### Computed volume per atom, minimum direct gap and formation energy of crystals that contain tin

For 13 crystals that contain tin, the volume per atom, minimum direct gap and formation energy given here were computed at the optB88-vdW level using SIESTA. The mean atomic mass is not a calculated result but follows directly from the chemical formula.

| crystal | structure | mean atomic mass (u) | volume per atom (Å³) | minimum direct gap (eV) | formation energy (eV/atom) |
|---|---|---|---|---|---|
| Na2HgSnSe3S | Cm | 79.3 | 28.0 | 0.507 | −0.742 |
| GeSnSe2 | Cmc2_1 | 87.3 | 27.3 | 0.445 | −0.409 |
| Ge7SnSe8 | Cm | 78.7 | 26.2 | 1.030 | −0.329 |
| SnSeS | P2/m | 76.6 | 25.2 | 0.528 | −0.497 |
| Sn2Pb4Bi2O13 | Imm2 | 80.6 | 16.1 | 1.020 | −1.334 |
| BaCa2Sn3O9 | P4/mmm | 47.8 | 14.0 | 1.339 | −2.416 |
| Ba2TiSnO6 | Fm-3m | 53.7 | 13.9 | 2.454 | −3.009 |
| Sr2HfSnO6 | I4/m | 56.8 | 13.9 | 3.699 | −3.161 |
| Ba3Ti2SnO9 | P4/mmm | 51.4 | 13.6 | 1.958 | −3.205 |
| Cd2SnO4 | Pbam | 58.2 | 13.3 | 0.315 | −1.524 |
| Ti2SnPb3O9 | P4/mmm | 65.3 | 13.1 | 1.851 | −2.272 |
| Cd4SiSnO8 | P2/m | 51.7 | 12.3 | 0.570 | −1.706 |
| Ca3Ti2SnO9 | P4/mmm | 31.9 | 12.3 | 2.400 | −3.107 |

For the 4 entries that contain selenium, the volume per atom averages 26.7 Å³. The corresponding mean for the other entries is 13.6 Å³. The volumes per atom and mean atomic masses broadly follow each other: where the volume per atom is larger, the mean atomic mass is mostly higher too. BaCa2Sn3O9 and Ti2SnPb3O9 run counter to this tendency. BaCa2Sn3O9 has the larger volume per atom of the two, 14.0 Å³ against 13.1 Å³, but a lower mean atomic mass, 47.8 u against 65.3 u. Calculations of this kind do not show whether all of these crystals can be made, and some of them exist only on paper.